# Calculated density and mean nearest-neighbour distance of crystals of space group P3m1 that contain nitrogen

The table below gives the density and mean nearest-neighbour distance of 18 crystals of space group P3m1 that contain nitrogen, as calculated with PBEsol in VASP. The column of mean atomic mass is derived from the chemical formulae rather than from the calculations.

<table>
<tr><th>crystal</th><th>density (g/cm³)</th><th>mean nearest-neighbour distance (Å)</th><th>mean atomic mass (u)</th></tr>
<tr><td>HfMo2CN2</td><td>10.788</td><td>2.1552</td><td>68</td></tr>
<tr><td>ZrWMo4N6</td><td>10.123</td><td>2.1630</td><td>62</td></tr>
<tr><td>Cr2Mo2CN3</td><td>8.065</td><td>2.0707</td><td>44</td></tr>
<tr><td>GaIn2SbN2</td><td>6.758</td><td>2.1689</td><td>75</td></tr>
<tr><td>GaIn2N3</td><td>6.691</td><td>2.0458</td><td>57</td></tr>
<tr><td>GaSb2N3</td><td>5.868</td><td>2.0630</td><td>59</td></tr>
<tr><td>AlIn2AsN2</td><td>5.847</td><td>2.1239</td><td>60</td></tr>
<tr><td>Ga3Sb2N</td><td>5.722</td><td>2.3064</td><td>78</td></tr>
<tr><td>Sc5In3N8</td><td>5.142</td><td>2.1457</td><td>43</td></tr>
<tr><td>Y2Sc3BN6</td><td>5.028</td><td>2.2084</td><td>34</td></tr>
<tr><td>GaAsN2</td><td>4.971</td><td>1.9350</td><td>43</td></tr>
<tr><td>AlGa2BN4</td><td>4.948</td><td>1.7793</td><td>29</td></tr>
<tr><td>AlSbAsN</td><td>4.899</td><td>2.1464</td><td>59</td></tr>
<tr><td>Al4In2Sb5N</td><td>4.813</td><td>2.5164</td><td>80</td></tr>
<tr><td>B2AsN</td><td>4.742</td><td>1.7211</td><td>28</td></tr>
<tr><td>MgCdNF</td><td>4.608</td><td>2.0460</td><td>42</td></tr>
<tr><td>Al2InB3N6</td><td>4.460</td><td>1.6696</td><td>24</td></tr>
<tr><td>Al4GaP7N12</td><td>3.610</td><td>1.7774</td><td>23</td></tr>
</table>

In general, a higher mean atomic mass is accompanied by a larger mean nearest-neighbour distance, though the relation is not strict. Compare GaSb2N3 and Y2Sc3BN6: the mean atomic mass is higher for GaSb2N3 (59 u against 34 u), whereas the mean nearest-neighbour distance of GaSb2N3 is smaller (2.0630 Å against 2.2084 Å). This does not follow the tendency. The values of mean nearest-neighbour distance lie between 1.6696 Å, found for Al2InB3N6, and 2.5164 Å, found for Al4In2Sb5N.